Comparison of outward shift of the neighbours, density of states near the Fermi level and maximum shift of a host atom across silicon vacancies

This table collects the outward shift of the neighbours, density of states near the Fermi level and maximum shift of a host atom of 17 silicon vacancies. The values come from PBE calculations carried out in VASP 6.6.1.

\begin{tabular}{lrrrrr}
\hline
crystal & crystal structure & defect & mean outward shift of neighbours (Å) & DOS within 0.4 eV of the Fermi level (states/eV per atom) & max. shift of a host atom (Å) \\
\hline
NiIrSi2 & Pmn2\_1 & Si vacancy (site 2 of 2), cell of 31 atoms & 0.0 & 0.322 & 0.12 \\
PdPtSi2 & Pmn2\_1 & Si vacancy (site 1 of 2), cell of 31 atoms & 0.0 & 0.262 & 0.13 \\
ZrTiSi4 & F222 & Si vacancy (next to 9 Si, 2 Ti and 3 Zr), cell of 35 atoms & 0.0 & 0.439 & 0.09 \\
ZrTiSi2 & Pmc2\_1 & Si vacancy (next to 2 Si, 3 Ti and 4 Zr), cell of 31 atoms & 0.0 & 0.527 & 0.10 \\
WSiC2 & P6\_3mc & Si vacancy, cell of 31 atoms & 0.2 & 0.373 & 0.37 \\
TaSiC2 & P3m1 & Si vacancy (site 1 of 2), +1.5\% biaxial strain in the (0001) plane, cell of 31 atoms & 0.2 & 0.366 & 0.27 \\
ZrHfCu2Si4 & P4mm & Si vacancy (site 3 of 3), cell of 31 atoms & 0.0 & 0.393 & 0.05 \\
Ta3NbSiC3 & Immm & Si vacancy, cell of 31 atoms & -0.1 & 0.396 & 0.15 \\
Si4GePb & P3m1 & Si vacancy (site 2 of 4), cell of 23 atoms & -0.6 & 0.254 & 2.15 \\
TiCoSi & P-62m & Si vacancy (next to 3 Co and 6 Ti), cell of 26 atoms & -0.1 & 0.722 & 0.22 \\
CoNi3Si8 & Cmmm & Si vacancy (next to 2 Co, 2 Ni and 6 Si), cell of 23 atoms & 0.0 & 0.282 & 0.07 \\
Pt2Si3 & P6\_3/mmc & Si vacancy (6-fold site), cell of 39 atoms & 0.1 & 0.296 & 0.08 \\
Ta5Si3 & I4/mcm & Si vacancy (9-fold site), cell of 31 atoms & -0.1 & 0.359 & 0.14 \\
TiSi & Pnma & Si vacancy, cell of 31 atoms & 0.0 & 0.576 & 0.13 \\
HfTiSi4 & Amm2 & Si vacancy (next to 2 Hf, 6 Si and 2 Ti), −2.4\% biaxial strain in the (010) plane, cell of 29 atoms & 0.0 & 0.304 & 0.08 \\
ZrTa2Si6 & C222 & Si vacancy (10-fold site), cell of 35 atoms & 0.0 & 0.327 & 0.18 \\
W2MoSi6 & C2/m & Si vacancy (next to 3 Mo, 5 Si and 2 W), cell of 26 atoms & 0.0 & 0.345 & 0.11 \\
\hline
\end{tabular}

At the two ends of the range in density of states near the Fermi level stand the Si vacancy in TiCoSi, with 0.722 states/eV per atom, and the Si vacancy in Si4GePb, with 0.254 states/eV per atom. The data give no clear trend of maximum shift of a host atom with density of states near the Fermi level.